**Formation energy and mean nearest-neighbour distance of crystals that contain germanium**

Calculated values of formation energy and mean nearest-neighbour distance for 7 crystals that contain germanium follow. Method: PET-MAD-S 1.6, program: UPET. Some of these crystals exist only on paper, and calculations of this kind do not show which of them can be made.

```
crystal            formation energy (eV/atom)  mean nearest-neighbour distance (Å)
Ba2Ge (Pnma)                          -0.6799                                3.363
ZrTiSiGe (Pmm2)                       -0.5579                                2.637
WMoSi3Ge (P4mm)                       -0.2704                                2.578
Ca2Cd6SiGe (P4mm)                     -0.1662                                2.789
W4Si5Ge3 (Cm)                         -0.1197                                2.607
Hg2GeSnBi3P (P1)                       0.1272                                2.599
Zr2Si3Ge4C (R3m)                       0.2432                                2.302
```

Ba2Ge has the largest mean nearest-neighbour distance in the table, 3.363 Å, and Zr2Si3Ge4C the smallest, 2.302 Å. A larger mean nearest-neighbour distance tends to go with a lower formation energy in this set. Compare W4Si5Ge3 with WMoSi3Ge: mean nearest-neighbour distance 2.607 Å and 2.578 Å, formation energy -0.1197 eV/atom and -0.2704 eV/atom. Here the larger mean nearest-neighbour distance comes with the higher formation energy. The mean nearest-neighbour distance barely differs between ZrTiSiGe (2.637 Å) and Hg2GeSnBi3P (2.599 Å). The formation energy does: -0.5579 eV/atom against 0.1272 eV/atom.